Below you'll find defect formation energy and maximum shift of a host atom of 10 point defects in crystals that contain magnesium, as calculated with PBE in the unnamed plane-wave code.

| crystal | crystal structure | defect | defect formation energy (eV) | max. shift of a host atom (Å) |
|---|---|---|---|---|
| MgNi4S8 | R-3m | S vacancy (3-fold site), cell of 25 atoms | 0.309 | 0.29 |
| Mg2ZnCdO4 | Cm | Cd-on-Zn antisite (site 2 of 2), cell of 32 atoms | 0.763 | 0.10 |
| MgTe | rock salt | Mg vacancy, cell of 53 atoms | 0.946 | 0.08 |
| CaMgHf2P4 | P4/mmm | Ca interstitial, cell of 33 atoms | 1.061 | 2.18 |
| MgZnCdTe3 | P3m1 | Cd-on-Te antisite (next to 3 Mg and 1 Zn), cell of 24 atoms | 3.744 | 0.16 |
| MgZn5O6 | Cm | O vacancy (site 3 of 6), cell of 35 atoms | 4.135 | 0.25 |
| Mg2Zn3O5 | R3m | O vacancy (site 4 of 5), cell of 29 atoms | 4.214 | 0.17 |
| MgZn2S3 | R3m | Zn vacancy (site 1 of 4), cell of 35 atoms | 4.361 | 0.13 |
| MgZnW2O8 | P2 | O vacancy (site 3 of 4), cell of 23 atoms | 5.865 | 0.19 |
| Mg2TiO4 | spinel | Mg vacancy, cell of 27 atoms | 8.614 | 0.17 |

Of all entries, the Ca interstitial in CaMgHf2P4 shows the largest maximum shift of a host atom, 2.18 Å, and the Mg vacancy in MgTe the smallest, 0.08 Å. In this table, defect formation energy and maximum shift of a host atom don't appear to be related in any clear way. The defects are neutral, and their energies are for atoms exchanged with the pure elements.